### Table of elastic constant C13, mean nearest-neighbour distance and elastic constant C12 for crystals that contain nickel

Calculations with MACE-MPA-0 in MACE 0.3.16 gave the elastic constant C13, mean nearest-neighbour distance and elastic constant C12 of 16 crystals that contain nickel, which are listed in the table. Mean atomic masses were taken from the formulas, not from the calculations.

```json
[
  {"crystal": "FeNi2Pt2", "structure": "R-3m", "C13 (GPa)": 157.7, "mean atomic mass (u)": 113, "mean nearest-neighbour distance (Å)": 2.5578, "C12 (GPa)": 167.9},
  {"crystal": "TaNiGe", "structure": "P4/nmm", "C13 (GPa)": 124.7, "mean atomic mass (u)": 104, "mean nearest-neighbour distance (Å)": 2.4803, "C12 (GPa)": 144.6},
  {"crystal": "Al3NiIrRu", "structure": "P4mm", "C13 (GPa)": 127.4, "mean atomic mass (u)": 72, "mean nearest-neighbour distance (Å)": 2.5492, "C12 (GPa)": 137.2},
  {"crystal": "Mn2Ni9Pt", "structure": "P4/mmm", "C13 (GPa)": 150.4, "mean atomic mass (u)": 69, "mean nearest-neighbour distance (Å)": 2.5319, "C12 (GPa)": 154.4},
  {"crystal": "Zn2Ni3Pd3N2", "structure": "P4mm", "C13 (GPa)": 122.2, "mean atomic mass (u)": 65, "mean nearest-neighbour distance (Å)": 2.0858, "C12 (GPa)": 118.0},
  {"crystal": "Mn2Zn3Ni", "structure": "P4/mmm", "C13 (GPa)": 104.2, "mean atomic mass (u)": 61, "mean nearest-neighbour distance (Å)": 2.5876, "C12 (GPa)": 52.1},
  {"crystal": "CoNiCu", "structure": "P3m1", "C13 (GPa)": 90.8, "mean atomic mass (u)": 60, "mean nearest-neighbour distance (Å)": 2.4765, "C12 (GPa)": 122.8},
  {"crystal": "Fe2Co2Ni7Cu", "structure": "P-4m2", "C13 (GPa)": 153.6, "mean atomic mass (u)": 59, "mean nearest-neighbour distance (Å)": 2.4899, "C12 (GPa)": 150.9},
  {"crystal": "Ca2Zn5Ni5", "structure": "P-3m1", "C13 (GPa)": 55.2, "mean atomic mass (u)": 58, "mean nearest-neighbour distance (Å)": 2.5637, "C12 (GPa)": 55.5},
  {"crystal": "MnCo4Ni3", "structure": "P-4m2", "C13 (GPa)": 137.6, "mean atomic mass (u)": 58, "mean nearest-neighbour distance (Å)": 2.4881, "C12 (GPa)": 129.4},
  {"crystal": "MnCoNi6", "structure": "R-3m", "C13 (GPa)": 89.3, "mean atomic mass (u)": 58, "mean nearest-neighbour distance (Å)": 2.4301, "C12 (GPa)": 146.2},
  {"crystal": "FeCoNi2", "structure": "R3m", "C13 (GPa)": 89.0, "mean atomic mass (u)": 58, "mean nearest-neighbour distance (Å)": 2.4227, "C12 (GPa)": 147.4},
  {"crystal": "Fe4Ni", "structure": "R-3m", "C13 (GPa)": 88.0, "mean atomic mass (u)": 56, "mean nearest-neighbour distance (Å)": 2.4703, "C12 (GPa)": 120.2},
  {"crystal": "ZnNiPCl", "structure": "I-4m2", "C13 (GPa)": 51.2, "mean atomic mass (u)": 48, "mean nearest-neighbour distance (Å)": 2.3640, "C12 (GPa)": 88.3},
  {"crystal": "FeNi2AsO6", "structure": "R3", "C13 (GPa)": 139.5, "mean atomic mass (u)": 34, "mean nearest-neighbour distance (Å)": 1.9248, "C12 (GPa)": 162.7},
  {"crystal": "MnNiF6", "structure": "R-3", "C13 (GPa)": 25.5, "mean atomic mass (u)": 28, "mean nearest-neighbour distance (Å)": 1.8632, "C12 (GPa)": -17.2}
]
```

A higher elastic constant C12 tended to go with a higher elastic constant C13 in this table. Not every pair followed it. FeCoNi2 had a higher elastic constant C12 than Zn2Ni3Pd3N2 (147.4 GPa against 118.0 GPa), but an elastic constant C13 of 89.0 GPa, which was lower than the 122.2 GPa of Zn2Ni3Pd3N2. Of all entries, FeNi2Pt2 had the highest elastic constant C13, at 157.7 GPa, and MnNiF6 the lowest, at 25.5 GPa.